Formation energy, bulk modulus and volume per atom of crystals that contain copper

Below are formation energy, bulk modulus and volume per atom of 9 crystals that contain copper. None of the values is measured. They were computed in the unnamed code with HSE06.

```
crystal            formation energy (eV/atom)  bulk modulus (GPa)  volume per atom (Å³)
AlCuSn (Ima2)                           0.006               82.50                 17.64
Ni6Cu2C (Fm-3m)                         0.113              196.45                 10.32
AlGaCu2O4 (R-3m)                       −1.801              176.31                 10.47
YCuO2 (R-3m)                           −2.541              125.13                 15.33
GaCu7 (Fm-3m)                          −0.072              127.65                 12.29
SrZnCuGe2 (I-4m2)                      −0.405               67.99                 19.51
CuAu2Sn3 (R-3c)                        −0.095               82.28                 21.72
SrCuGe3 (I4mm)                         −0.309               66.92                 20.17
BaSrCu2Ge6 (Amm2)                      −0.333               65.29                 20.72
```

In this set, the formation energy does not follow the bulk modulus in any clear way.